### Results for crystals that contain nitrogen: Debye temperature, Poisson's ratio and longitudinal speed of sound

The table lists the Debye temperature, Poisson's ratio and longitudinal speed of sound of 16 crystals that contain nitrogen, calculated with PET-OMAD-S in UPET. The column of mean atomic mass derives from composition alone.

```
crystal             elastic Debye temperature (K)  Poisson's ratio  mean atomic mass (u)  longitudinal speed of sound (km/s)
HfTaN2 (P-3m1)                             482.69             0.27                    97                               5.798
In5As2PN2 (R3m)                            248.57             0.34                    78                               4.250
HfMoN2 (P-3m1)                             543.67             0.27                    76                               6.457
TaNbN2 (Amm2)                              611.69             0.24                    75                               6.949
HfMoCN (P-3m1)                             548.79             0.26                    75                               6.539
Hf3Ti2WN6 (C2/m)                           529.91             0.28                    75                               6.336
Ga3In2As3N2 (Imm2)                         320.39             0.30                    69                               4.850
Zr2TaC2N (P3m1)                            581.73             0.24                    67                               6.884
Zr2TaC2N (P-3m1)                           590.12             0.24                    67                               6.979
TaMo3N4 (P2/m)                             661.23             0.25                    66                               7.482
Y2AlInN4 (P2/m)                            526.83             0.30                    47                               6.811
Al2Ga3InN6 (Cm)                            603.82             0.27                    38                               7.411
Al4SbP2N (P-4m2)                           408.87             0.32                    38                               6.386
Ca2ZnN2 (I4/mmm)                           451.69             0.28                    35                               6.161
ScAl4InN6 (Cm)                             641.85             0.30                    29                               8.245
NaPN2 (I-42d)                              785.52             0.24                    20                               8.965
```

No crystal in the table exceeds the Debye temperature of NaPN2, which is 785.52 K. None falls below that of In5As2PN2, which is 248.57 K. Where the longitudinal speed of sound is higher, the Debye temperature is mostly higher too. Compare Y2AlInN4 and HfMoN2. The longitudinal speed of sound is higher for Y2AlInN4 (6.811 km/s) than for HfMoN2 (6.457 km/s), while the Debye temperature is lower for Y2AlInN4 (526.83 K) than for HfMoN2 (543.67 K).